The table below lists the distance to the site's neighbours and substitution energy of 11 point defects in crystals that contain lanthanum, all calculated with PET-OMat-S+D3(BJ) in UPET 0.3.1.

| crystal | crystal structure | defect | mean distance to neighbours (Å) | substitution energy (eV) |
|---|---|---|---|---|
| SrLaAlO4 | I4mm | Hg-doped, cell of 35 atoms | 2.2325 | 9.95 |
| La2AgIrSb2 | R3m | Pb-doped, cell of 24 atoms | 3.2124 | 1.55 |
| La2SeO2 | P-3m1 | Sb-doped, cell of 30 atoms | 3.1984 | 3.46 |
| LaGaO3 | R-3c | Si-doped, cell of 30 atoms | 1.8273 | -1.47 |
| LaAuO2 | P6_3/mmc | Mg-doped, cell of 32 atoms | 2.2422 | 4.35 |
| LaY2Sc3O9 | Cm | Ca-doped, cell of 30 atoms | 2.4314 | 3.05 |
| NaLaO2 | R-3m | Hg-doped, cell of 28 atoms | 2.7746 | 3.02 |
| La2O3 | P-3m1 | Sr-doped, cell of 30 atoms | 2.6178 | 3.16 |
| LaAlO3 | R-3c | Ga-doped, cell of 40 atoms | 1.9684 | 3.38 |
| KLaTi2O6 | P4/mmm | Sb-doped, cell of 40 atoms | 1.9769 | 5.37 |
| LaNbO4 | C2/c | Y-doped, cell of 24 atoms | 2.3919 | 0.00 |

The distance to the site's neighbours is largest for Pb-doped La2AgIrSb2 (3.2124 Å) and smallest for Si-doped LaGaO3 (1.8273 Å). The distance to the site's neighbours does not follow the substitution energy in any recognisable way across this set.

We treat the defects as neutral, and take the pure elements as the source and sink of the exchanged atoms.